Crystals that contain niobium: elastic constant C33, longitudinal speed of sound and basal-plane Drude plasma energy

For each of 11 crystals that contain niobium, the file records the elastic constant C33, longitudinal speed of sound and basal-plane Drude plasma energy as calculated with PBEsol using VASP.

| crystal | structure | C33 (GPa) | longitudinal speed of sound (km/s) | basal-plane Drude plasma energy (eV) |
|---|---|---|---|---|
| NbCoRu2 | P4/mmm | 389.2 | 6.50 | 6.73 |
| TiNb2C3 | P-3m1 | 539.8 | 9.15 | 6.11 |
| Nb2Ru | I4/mmm | 349.8 | 5.66 | 6.06 |
| NbCu2Pt | P4/mmm | 193.4 | 4.31 | 5.96 |
| NbCo2Ru | P4/mmm | 395.7 | 6.61 | 5.18 |
| Hf2NbC2N | P3m1 | 498.9 | 6.80 | 5.18 |
| HfNbC2 | P-3m1 | 664.2 | 6.83 | 4.88 |
| NbAl3Ni2 | P4/mmm | 211.7 | 6.77 | 4.87 |
| NbVC2 | P-6m2 | 486.5 | 8.50 | 4.67 |
| TaNbC | P3m1 | 483.5 | 6.04 | 2.92 |
| ZrNbN | P3m1 | 397.2 | 6.75 | 2.62 |

Sorting by basal-plane Drude plasma energy does not bring the values of elastic constant C33 into any recognisable order. Averaged over the 3 entries that contain ruthenium, the basal-plane Drude plasma energy is 5.99 eV, compared with 4.65 eV for the rest.